### The Fermi velocity, product of resistivity and mean free path and Drude plasma energy of crystals with the rock-salt structure

The table below lists the Fermi velocity, product of resistivity and mean free path and Drude plasma energy of 10 crystals with the rock-salt structure, as calculated with PBEsol in FLEUR. No calculation was needed for the mean atomic mass, which was derived from the formula of each crystal.

```
crystal  mean Fermi velocity (×10⁵ m/s)  mean atomic mass (u)  resistivity × mean free path (×10⁻¹⁶ Ω m²)  Drude plasma energy (eV)
LaTe                              6.394                 133.3                                      13.699                     4.981
InTe                             10.223                 121.2                                      11.611                     6.892
InSe                              8.807                  96.9                                      10.518                     6.790
HfN                              10.996                  96.2                                       6.473                     9.365
HfB                               6.955                  94.7                                       6.920                     7.171
LaS                               7.089                  85.5                                      10.911                     5.877
ScSb                              6.912                  83.4                                      37.365                     3.036
ScSe                              6.716                  62.0                                       9.408                     6.107
ScS                               7.551                  38.5                                       8.423                     6.806
TiN                               7.349                  30.9                                       5.961                     7.918
```

A higher Fermi velocity was usually found in the crystals whose Drude plasma energy was higher. Compared with InSe, HfB had a higher Drude plasma energy, 7.171 eV against 6.790 eV, and yet a lower Fermi velocity, 6.955 ×10⁵ m/s against 8.807 ×10⁵ m/s, contrary to the tendency.

The Fermi velocity ranged from 6.394 ×10⁵ m/s for LaTe to 10.996 ×10⁵ m/s for HfN. With almost the same Drude plasma energy (6.892 eV against 6.806 eV), InTe and ScS still differed markedly in Fermi velocity (10.223 ×10⁵ m/s against 7.551 ×10⁵ m/s).